Let's start with the table. It has 6 crystals that contain indium, and the band gap and effective hole mass for each come from calculations with r2SCAN in VASP 6.6.1. Just so it's clear, the relaxation of the structures was done earlier, with PBEsol.

```
crystal           band gap (eV)  hole mass (mₑ)
Al3Ga4InSb8 (P1)          0.495            0.13
AlGa2In2As5 (Cm)          0.783            0.12
ScInN2 (Pmma)             1.385            0.75
ZnIn2Se4 (Ama2)           1.225            0.33
AlIn2N3 (Cm)              0.950            0.37
Y2InN3 (I4/mmm)           1.196            0.41
```

Now compare band gap with effective hole mass: crystals with a larger band gap mostly have a larger effective hole mass too. Against the trend, AlGa2In2As5 has a larger band gap than Al3Ga4InSb8, 0.783 eV against 0.495 eV, and an effective hole mass that is smaller, 0.12 mₑ against 0.13 mₑ. Take the 3 crystals that contain aluminium. Their mean band gap is 0.743 eV. For the remaining crystals it's 1.269 eV. For band gap, the two ends are ScInN2 at 1.385 eV and Al3Ga4InSb8 at 0.495 eV.